The volumes per atom of crystals that contain gallium

Using Quantum ESPRESSO and PBE, we obtained the volumes per atom of 6 crystals that contain gallium, listed in the table that follows. Unlike the calculated values, the mean atomic mass comes from the formula rather than from the calculations. As usual for PBE, the calculated volumes are slightly larger than measured, and the densities correspondingly slightly lower.

| crystal | structure | mean atomic mass (u) | volume per atom (Å³) |
|---|---|---|---|
| Ga4Sb3As | P-43m | 89.89 | 28.402 |
| GaInSbAs | R3m | 95.31 | 29.865 |
| NaGaO2 | P6_3/mmc | 31.18 | 12.790 |
| GaIn2SbAs2 | P3m1 | 95.16 | 29.708 |
| Al3GaAs2P2 | Pm | 45.31 | 22.167 |
| V2GaN | P6_3/mmc | 46.40 | 11.772 |

Broadly, where the volume per atom is larger, the mean atomic mass is higher too. NaGaO2 and V2GaN run against this pattern. NaGaO2 has the larger volume per atom (12.790 Å³ vs. 11.772 Å³), and still its mean atomic mass, 31.18 u, is lower than the 46.40 u found for V2GaN. Splitting the table, we find a mean volume per atom of 29.325 Å³ for the 3 crystals that contain antimony and of 15.576 Å³ for all others. The volume per atom ranges from 11.772 Å³ for V2GaN to 29.865 Å³ for GaInSbAs.